**Table of density, mean nearest-neighbour distance and formation energy for crystals that contain nickel**

The following density, mean nearest-neighbour distance and formation energy of 15 crystals that contain nickel were calculated with the unnamed plane-wave code at the r2SCAN level. Mean atomic masses are taken from the formulas, not from the calculations.

\begin{tabular}{lrrrr}
\hline
crystal & density (g/cm³) & mean atomic mass (u) & mean nearest-neighbour distance (Å) & formation energy (eV/atom) \\
\hline
Co2NiPt5 (I4/mmm) & 17.117 & 144.0 & 2.696 & -0.14 \\
NiTe (NiAs type) & 8.473 & 93.1 & 2.651 & -0.15 \\
NiW2B2 (Immm) & 14.541 & 89.6 & 2.089 & -0.46 \\
Ba6Ni5Se15 (R32) & 5.667 & 88.5 & 2.608 & -1.11 \\
Co2Ni5Pt (I4/mmm) & 11.060 & 75.8 & 2.519 & -0.03 \\
MnFeNi3Pd3 (Pmmm) & 9.759 & 75.8 & 2.559 & -0.21 \\
Ni5RhMo2 (Amm2) & 10.138 & 73.5 & 2.513 & -0.04 \\
MnFe2Ni12Pt (R-3m) & 9.854 & 66.6 & 2.496 & -0.13 \\
Ni3PdSiGe3 (Pm) & 8.017 & 66.1 & 2.355 & -0.32 \\
Lu2NiSiS6 (P4/mmm) & 5.737 & 62.9 & 2.390 & -0.83 \\
Y2Ni3S2 (R-3m) & 5.874 & 59.7 & 2.358 & -0.91 \\
NiAsP (Pca2\_1) & 6.237 & 54.9 & 2.282 & -0.33 \\
Ti2GaNi2P (R3m) & 6.093 & 52.3 & 2.369 & -0.79 \\
Ni3PdSi4 (Pm) & 6.480 & 49.4 & 2.299 & -0.46 \\
Co2Ni2Si7Ge (Fmm2) & 5.413 & 42.0 & 2.300 & -0.37 \\
\hline
\end{tabular}

- The density ranges from 5.413 g/cm³ for Co2Ni2Si7Ge to 17.117 g/cm³ for Co2NiPt5.
- A higher density generally goes with a higher formation energy across these crystals.
- NiW2B2 and NiTe go against this tendency: NiW2B2 has the higher density (14.541 g/cm³ against 8.473 g/cm³), yet its formation energy is lower (−0.46 eV/atom against −0.15 eV/atom).
- For the 3 crystals that contain platinum, the mean density comes to 12.677 g/cm³, while the other crystals give 7.702 g/cm³.